Calculated Fermi velocity and density of states near the Fermi level for a set of crystals with the fluorite structure

Below are PBEsol values of Fermi velocity and density of states near the Fermi level for 9 crystals with the fluorite structure, obtained with FLEUR. Structures were relaxed beforehand with r2SCAN. The mean atomic mass is not a calculated result but follows from the formula.

```
crystal  mean Fermi velocity (×10⁵ m/s)  DOS within 0.2 eV of the Fermi level (states/eV per atom)  mean atomic mass (u)
NiSi2                              6.52                                                      0.297                  38.3
PdSi2                              7.83                                                      0.306                  54.2
GeSn2                              9.23                                                      0.400                 103.3
HfCl2                              1.97                                                      1.328                  83.1
CoGe2                              6.08                                                      0.454                  68.1
PtSi2                              6.55                                                      0.299                  83.8
LuH2                               7.13                                                      0.195                  59.0
TiH2                               1.92                                                      0.575                  16.6
IrO2                               4.64                                                      0.463                  74.7
```

Where the Fermi velocity is higher, the density of states near the Fermi level is usually lower. An exception is GeSn2: its Fermi velocity is higher than that of NiSi2 (9.23 ×10⁵ m/s against 6.52 ×10⁵ m/s), yet its density of states near the Fermi level is higher (0.400 states/eV per atom against 0.297 states/eV per atom). The density of states near the Fermi level is not monotonic down the group (NiSi2 0.297 states/eV per atom, PdSi2 0.306 states/eV per atom, PtSi2 0.299 states/eV per atom). The density of states near the Fermi level ranges from 0.195 states/eV per atom for LuH2 to 1.328 states/eV per atom for HfCl2.